This table gives calculated band gaps for 16 crystals that contain oxygen. The method is PBE+D3(BJ), and the calculations were done in SIESTA 5.4.2. The crystal structures were relaxed beforehand with PBE. The mean atomic mass is taken from the formula of each crystal. It is not a result of the calculations.

\begin{tabular}{lrrr}
\hline
crystal & structure & band gap (eV) & mean atomic mass (u) \\
\hline
MgH2SeO5 & C2/c & 3.27 & 20.6 \\
Sr4As2O & I4/mmm & 1.33 & 73.8 \\
Sr4Bi2O & I4/mmm & 0.94 & 112.1 \\
Mg3ZnO4 & R-3m & 3.15 & 25.3 \\
Al2GaInO6 & Cm & 2.58 & 33.5 \\
Ga3InO6 & Cm & 1.59 & 42.0 \\
MgZnO2 & R-3m & 2.18 & 30.4 \\
LaAgO2 & P6\_3/mmc & 2.82 & 69.7 \\
Na4SiGeO6 & Cm & 3.24 & 24.1 \\
Na12CuAgAu2O8 & Amm2 & 1.45 & 40.4 \\
AlGa2InO6 & Cm & 1.99 & 37.7 \\
Zn2SiO4 & I-42d & 2.75 & 31.8 \\
SiO2 & rutile & 4.93 & 20.0 \\
K4I2O & I4/mmm & 1.32 & 60.9 \\
CdSO4 & Pmn2\_1 & 3.00 & 34.7 \\
Ga2O3 & R-3c & 2.26 & 37.5 \\
\hline
\end{tabular}

The band gap ranges from 0.94 eV for Sr4Bi2O to 4.93 eV for SiO2. Where the mean atomic mass is higher, the band gap is mostly smaller. LaAgO2 and MgZnO2 go against this. Although LaAgO2 has the higher mean atomic mass of the two (69.7 u and 30.4 u), its band gap of 2.82 eV is larger than the 2.18 eV of MgZnO2. The 3 crystals that contain silicon have a mean band gap of 3.64 eV. For the others, the mean is 2.14 eV.